**Films that contain zirconium compared by electron affinity and band gap**

None of the numbers in this table were measured. They are the electron affinity and band gap of 9 films that contain zirconium, computed with PBEsol in Quantum ESPRESSO.

\begin{tabular}{lrrrr}
\hline
crystal & crystal structure & film & electron affinity (eV) & band gap (eV) \\
\hline
Sr2ZrTiO6(100) & I4/m & 5.6 Å & 1.81 & 3.6 \\
Li2ZrF6(10-10) & P-31m & 12.9 Å & 2.02 & 6.8 \\
SrZrO3(001) & Pnma & 8.6 Å & 2.27 & 3.6 \\
ZrTiPb2O6(010) & Amm2 & 16.0 Å & 3.10 & 2.4 \\
Zr4HfO10(100) & I4/m & 8.0 Å & 3.25 & 0.8 \\
ZrTiO4(100) & I-4m2 & 9.7 Å & 4.03 & 2.4 \\
ZrS2(001) & P2\_1/c & 9.3 Å & 4.35 & 1.0 \\
Zr3Hf3Se4O8(001) & – & 8 Å, Se at the surface & 4.96 & 1.5 \\
ZrHfSe4(100) & I-4m2 & 5.3 Å & 5.04 & 0.8 \\
\hline
\end{tabular}

No crystal here exceeds ZrHfSe4(100) in electron affinity, which reaches 5.04 eV, and none falls below Sr2ZrTiO6(100), at 1.81 eV. Crystals with a larger band gap tend to have a smaller electron affinity.

Compare Zr3Hf3Se4O8(001) and Zr4HfO10(100): the band gap is larger for Zr3Hf3Se4O8(001) (1.5 eV, against 0.8 eV), while the electron affinity is larger (4.96 eV, against 3.25 eV). On average, the electron affinity is 4.42 eV for the 3 crystals that contain hafnium and 2.93 eV for the remaining ones.